Calculations with PBEsol+U in VASP provided the maximum atomic spin moment and gap between filled and empty levels for the 11 point defects in crystals that contain oxygen in the following table. Geometries come from an earlier relaxation with r2SCAN.

```
crystal   crystal structure                                     defect  max. spin moment of an atom (μB)  gap between filled and empty levels (eV)
TaInO4                 P2/c                                     25% Zn                               0.1                                      0.00
YCuO2                  R-3m                 Ti-doped, cell of 28 atoms                               0.9                                      1.78
HfTi2VO8                 Pm  O vacancy (site 8 of 8), cell of 23 atoms                               1.0                                      0.77
TiO2               I4_1/amd                 Rh-doped, cell of 30 atoms                               0.6                                      0.00
LiNbO3                  R3c                 Ga-doped, cell of 40 atoms                               0.5                                      0.32
HfVO4                Pmn2_1                 Bi-doped, cell of 24 atoms                               1.1                                      1.14
ZnMoO4                 P2/c                 Cu-doped, cell of 24 atoms                               0.7                                      1.52
ScVO4                I4_1/a                 Mn-doped, cell of 24 atoms                               2.0                                      1.51
MgMnO2                 C2/m                 Fe-doped, cell of 32 atoms                               4.6                                      2.34
YGaO3                P6_3cm                 Zn-doped, cell of 30 atoms                               0.1                                      0.00
CaWO4                I4_1/a                 Nb-doped, cell of 24 atoms                               0.1                                      0.00
```

In general, a larger maximum atomic spin moment goes with a larger gap between filled and empty levels in this table, though not in every case. For the O vacancy in HfTi2VO8 and Cu-doped ZnMoO4, the tendency is reversed. Although the O vacancy in HfTi2VO8 has the larger maximum atomic spin moment (1.0 μB against 0.7 μB), its gap between filled and empty levels of 0.77 eV is smaller than that of Cu-doped ZnMoO4, 1.52 eV.